Comparing lead-doped crystals that contain oxygen by change in volume per atom, gap between filled and empty levels and distance to the site's neighbours

The table below lists the change in volume per atom, gap between filled and empty levels and distance to the site's neighbours of 6 lead-doped crystals that contain oxygen, all calculated with LDA in the unnamed plane-wave code.

```
crystal,crystal structure,defect,change in volume (%),gap between filled and empty levels (eV),mean distance to neighbours (Å)
ScAlGaInO6,R3,"Pb-doped, cell of 40 atoms",1.4,0.000,2.30
Ti2NbVO8,Cm,"Pb-doped, cell of 36 atoms",3.8,0.000,2.40
LaYAl2O6,R32,"Pb-doped, cell of 40 atoms",5.9,0.143,2.20
ScInCdO4,R3m,"Pb-doped, cell of 28 atoms",2.0,0.000,2.32
KCoO2,P4/nmm,"Pb-doped, cell of 32 atoms",5.6,0.029,2.07
BaTiO3,Amm2,"Pb-doped, cell of 40 atoms",-0.3,2.102,2.79
```

We see no clear connection between the change in volume per atom and the gap between filled and empty levels here.